Mean nearest-neighbour distance and density of crystals that contain manganese

The table lists mean nearest-neighbour distance and density for 14 crystals that contain manganese. All values were calculated with SevenNet-l3i5 in SevenNet 0.13.0.

```
crystal      structure  mean nearest-neighbour distance (Å)  density (g/cm³)
Mn2FeIr        Heusler                                 2.55           11.658
MnAl4NiIr2        Cmmm                                 2.56            9.417
MnNi              Amm2                                 2.47            8.709
MnCoNiGe         F-43m                                 2.49            8.537
MnFe2Ni3          P2/m                                 2.48            8.407
TiMnPb2O6       P4/mmm                                 2.12            8.304
Mn3InC           Pm-3m                                 2.14            7.871
MnCrAs2         Pmc2_1                                 2.39            7.278
MnSi             P2_13                                 2.29            5.976
Ba2MnSnO6        P-3m1                                 2.15            5.604
BaSrMnSnO6        P3m1                                 2.12            5.316
Ti2MnCdO6           R3                                 1.95            5.090
VMnB2O6            R-3                                 1.53            3.824
LiMg14MnO16     P4/mmm                                 2.07            3.546
```

The mean nearest-neighbour distance ranges from 1.53 Å for VMnB2O6 to 2.56 Å for MnAl4NiIr2. Mostly, the mean nearest-neighbour distance is larger in crystals whose density is higher. TiMnPb2O6 and MnSi go against this. TiMnPb2O6 has the higher density (8.304 g/cm³ against 5.976 g/cm³), yet its mean nearest-neighbour distance is smaller: 2.12 Å against 2.29 Å.